We calculate the volume per atom, maximum zone-centre phonon frequency without LO shift and minimum optical phonon frequency of 10 crystals with the half-Heusler structure that contain tin with PBE, using VASP 6.6.1, and collect the results in the table below.

```
crystal  volume per atom (Å³)  max. phonon at Γ, no LO shift (cm⁻¹)  min. optical phonon at Γ (cm⁻¹)
HfPtSn                  21.61                                165.73                           146.54
HfNiSn                  19.09                                219.05                           165.04
LiInSn                  26.19                                205.79                           143.41
MgAuSn                  22.99                                195.30                           123.97
KInSn                   34.93                                153.80                           103.10
MnAuSn                  21.55                                151.49                           137.83
LuAuSn                  24.62                                134.22                           123.10
LiMgSn                  22.14                                371.40                           147.20
MgCuSn                  20.32                                215.96                           154.53
TiPtSn                  20.14                                205.76                           175.45
```

The largest value of the volume per atom belongs to KInSn (34.93 Å³) and the smallest to HfNiSn (19.09 Å³). In most cases a larger volume per atom comes with a lower minimum optical phonon frequency. A case that does not fit is the comparison of LiInSn (volume per atom 26.19 Å³, minimum optical phonon frequency 143.41 cm⁻¹) with MgAuSn (volume per atom 22.99 Å³, minimum optical phonon frequency 123.97 cm⁻¹), where the larger volume per atom is accompanied by a higher minimum optical phonon frequency. With PBE, the volumes usually come out slightly large and the densities correspondingly slightly low.